### Crystals of space group I4_1/a compared by band gap and density

Below are 12 crystals of space group I4_1/a. Their band gap and density were calculated using r2SCAN as implemented in VASP 6.6.1.

<table>
<tr><th>crystal</th><th>band gap (eV)</th><th>density (g/cm³)</th></tr>
<tr><td>Au2PbO4</td><td>0.7</td><td>10.98</td></tr>
<tr><td>ZnAu2O4</td><td>1.6</td><td>10.34</td></tr>
<tr><td>BaAu2O4</td><td>1.8</td><td>9.17</td></tr>
<tr><td>In4Au</td><td>0.0</td><td>8.82</td></tr>
<tr><td>AuSn4</td><td>0.0</td><td>8.52</td></tr>
<tr><td>HfGeO4</td><td>4.9</td><td>8.50</td></tr>
<tr><td>AuSb4</td><td>0.0</td><td>7.83</td></tr>
<tr><td>HfSiO4</td><td>5.5</td><td>7.78</td></tr>
<tr><td>ZrSnO4</td><td>3.9</td><td>6.60</td></tr>
<tr><td>TiV2H4</td><td>0.0</td><td>4.88</td></tr>
<tr><td>YVO4</td><td>3.1</td><td>4.77</td></tr>
<tr><td>Li4PH</td><td>1.6</td><td>1.16</td></tr>
</table>

The band gap and the density do not appear to be related here in any clear way. Splitting the table, the 7 crystals that contain oxygen give a mean band gap of 3.1 eV, the remainder 0.3 eV.